### Calculated Fermi velocity, lattice parameter a, density of states near the Fermi level and density of crystals with the fcc structure

The table below lists the Fermi velocity, lattice parameter a, density of states near the Fermi level and density of 9 crystals with the fcc structure, calculated with vdW-DF-cx in VASP.

```
crystal,mean Fermi velocity (×10⁵ m/s),a (Å),DOS within 0.2 eV of the Fermi level (states/eV per atom),density (g/cm³)
Nb,4.986,4.1740,1.51,8.5
Al,14.827,4.0290,0.39,2.7
Pt,4.288,3.9297,1.82,21.4
Pd,2.974,3.8814,2.21,12.1
Ir,7.905,3.8455,0.92,22.5
Rh,6.194,3.7845,1.28,12.6
Cu,11.033,3.5822,0.30,9.2
Ni,2.811,3.4708,1.66,9.3
Co,3.695,3.4683,1.16,9.4
```

Crystals with a higher density of states near the Fermi level tend to have a lower Fermi velocity, although the relation is not strict. One departure from the trend concerns Nb and Co. With a density of states near the Fermi level of 1.51 states/eV per atom, Nb lies above Co at 1.16 states/eV per atom, but its Fermi velocity, 4.986 ×10⁵ m/s, is higher than that of Co, 3.695 ×10⁵ m/s. Of the crystals in the table, Pd has the highest density of states near the Fermi level at 2.21 states/eV per atom, and Cu the lowest at 0.30 states/eV per atom.